Lattice parameter c and elastic constant C12 across crystals of space group R-3

Here we have 8 crystals of space group R-3, and for each one the lattice parameter c and elastic constant C12 were calculated with PBE, using Quantum ESPRESSO.

```
crystal     c (Å)  C12 (GPa)
MgCoO3     13.663     133.26
MgGeO3     13.932     127.31
Sc2AlBiO6  14.057     118.97
La2AlBiO6  13.822     102.09
LiBiO3     14.774      70.33
Li2NbBiO6  14.482      52.46
Li2MgC2O6  16.345      24.11
CaPdBr6    18.536       9.46
```

MgCoO3 comes out with the highest elastic constant C12 in the table, 133.26 GPa, while CaPdBr6 has the lowest, 9.46 GPa. On the whole, the higher the elastic constant C12, the smaller the lattice parameter c, as a rule rather than without fail. An exception is MgGeO3: its elastic constant C12 is higher than that of La2AlBiO6 (127.31 GPa against 102.09 GPa), yet its lattice parameter c is larger (13.932 Å against 13.822 Å). The mean elastic constant C12 is 48.97 GPa for the 3 crystals that contain lithium and 98.22 GPa for all the rest.